Calculations with revPBE in FLEUR MaX-R8.1 gave the minimum direct gaps of 14 crystals that contain gallium, which are listed in the table. Before these calculations, all structures were relaxed with PBE. Mean atomic masses were taken from the formulas, not from the calculations.

| crystal | structure | mean atomic mass (u) | minimum direct gap (eV) |
|---|---|---|---|
| GaAlN2 | R3m | 31.2 | 2.6 |
| Al2GaInSb4 | P-4m2 | 90.7 | 0.4 |
| Ga3InN4 | P-43m | 47.5 | 0.9 |
| Sc2GaN3 | Immm | 33.6 | 1.8 |
| Sc5GaN6 | C2/m | 31.5 | 0.9 |
| YGa2N3 | Cmcm | 45.1 | 0.7 |
| TaGaC2 | P6_3mc | 68.7 | 1.2 |
| Al2GaN3 | Cm | 27.6 | 3.2 |
| AlGaSbAs | Pmm2 | 73.3 | 0.3 |
| GaAlSb2 | Pmn2_1 | 85.1 | 0.5 |
| ScGaO3 | R32 | 32.5 | 3.8 |
| ScGaN2 | Pmmn | 35.7 | 1.6 |
| Al5GaAs6 | P3m1 | 54.5 | 1.3 |
| AlGaBN3 | P3m1 | 24.9 | 3.2 |

Where the minimum direct gap was larger, the mean atomic mass was mostly lower. Not every pair followed it. TaGaC2 had a larger minimum direct gap than YGa2N3 (1.2 eV against 0.7 eV), but a mean atomic mass of 68.7 u, which was higher than the 45.1 u of YGa2N3. Likewise, ScGaN2 had a larger minimum direct gap than Sc5GaN6, 1.6 eV compared with 0.9 eV. Its mean atomic mass, at 35.7 u, was nevertheless higher than the 31.5 u recorded for Sc5GaN6. The largest minimum direct gap in the table belonged to ScGaO3 (3.8 eV), the smallest to AlGaSbAs (0.3 eV). The mean minimum direct gap was 0.4 eV for the 3 crystals that contain antimony and 1.9 eV for the rest.